# Computed ionisation energy, band gap and electron affinity for single layers

For this sheet I ran r2SCAN+D3(BJ) calculations in GPAW on 12 single layers. The table gives the resulting ionisation energy, band gap and electron affinity. All structures were first relaxed with PBEsol, and I used them as they were.

```
crystal    ionisation energy (eV)  band gap (eV)  electron affinity (eV)
MgCl2                       8.641           7.11                     1.5
Mg3BrCl5                    8.259           6.67                     1.6
Mg3Br4Cl2                   7.934           6.16                     1.8
Mg3Br5Cl                    7.725           5.90                     1.8
MgBr2                       7.724           5.83                     1.9
AgCl                        7.112           2.33                     4.8
AgBr                        6.655           2.26                     4.4
AgI                         5.838           2.55                     3.3
SnO                         5.696           2.86                     2.8
Sb2Se3                      5.539           0.79                     4.7
Sb2Te3                      5.037           0.94                     4.1
PbO                         4.975           2.75                     2.2
```

The band gap and the electron affinity tend to move in opposite directions: where the band gap is larger, the electron affinity is mostly smaller. The tendency does not hold for AgCl and Sb2Te3: although the band gap of AgCl (2.33 eV) is larger than that of Sb2Te3 (0.94 eV), the electron affinity of AgCl (4.8 eV) is larger than that of Sb2Te3 (4.1 eV). I find the largest electron affinity for AgCl (4.8 eV) and the smallest for MgCl2 (1.5 eV). I average the electron affinity separately: 1.7 eV for the 5 crystals that contain magnesium, and 3.8 eV for the rest.